## Distance to the site's neighbours and density of states near the Fermi level across aluminium-doped crystals that contain tin

Using the unnamed code and PBE, the distance to the site's neighbours and density of states near the Fermi level were calculated for 17 aluminium-doped crystals that contain tin, as listed in the table below.

```
crystal     crystal structure                             defect  mean distance to neighbours (Å)  DOS within 0.4 eV of the Fermi level (states/eV per atom)
MgTiSnTe4                   –  Al-doped, sheet, cell of 28 atoms                             2.82                                                        0.5
Ge7Sn                    Amm2         Al-doped, cell of 32 atoms                             2.48                                                        0.1
Cu3AuSn4                 P2/m         Al-doped, cell of 32 atoms                             2.66                                                        0.4
Si3Sn                    C2/m         Al-doped, cell of 32 atoms                             2.52                                                        0.1
Si5Sn3                    R3m         Al-doped, cell of 32 atoms                             2.52                                                        0.1
Mn2HgSn                  Pmmm         Al-doped, cell of 32 atoms                             2.86                                                        0.7
SiGe4Sn3                 P3m1         Al-doped, cell of 32 atoms                             2.60                                                        0.1
Sn4As3P                 Pm-3m         Al-doped, cell of 32 atoms                             2.72                                                        0.4
GaSn                    I-4m2         Al-doped, cell of 32 atoms                             2.80                                                        0.5
Si4GeSnC4                  Cm         Al-doped, cell of 30 atoms                             2.03                                                        0.1
Ge2Sn3C                  P3m1         Al-doped, cell of 24 atoms                             2.46                                                        0.2
Si3Ge4Sn2C               Imm2         Al-doped, cell of 30 atoms                             2.45                                                        0.2
Si3Ge5Sn2                 R3m         Al-doped, cell of 30 atoms                             2.51                                                        0.1
SiGe2Sn                    Pm         Al-doped, cell of 24 atoms                             2.51                                                        0.1
Ag6SnSb                  Pmm2         Al-doped, cell of 32 atoms                             2.94                                                        0.3
AuPtSn2                 P-3m1         Al-doped, cell of 36 atoms                             2.69                                                        0.4
GeSn2C                     Cm         Al-doped, cell of 36 atoms                             2.01                                                        0.1
```

In general, where the distance to the site's neighbours is larger, the density of states near the Fermi level is higher too, with some exceptions. Al-doped Si3Sn does not fit this tendency. Its distance to the site's neighbours is larger than that of Al-doped Si3Ge4Sn2C (2.52 Å against 2.45 Å), yet its density of states near the Fermi level is lower (0.1 states/eV per atom against 0.2 states/eV per atom). Al-doped SiGe4Sn3 and Al-doped Ge2Sn3C are a further exception. Al-doped SiGe4Sn3 has the larger distance to the site's neighbours (2.60 Å against 2.46 Å), yet its density of states near the Fermi level is lower (0.1 states/eV per atom against 0.2 states/eV per atom). Looking at the distance to the site's neighbours, Al-doped GeSn2C is at the low end of the table with 2.01 Å and Al-doped Ag6SnSb at the high end with 2.94 Å.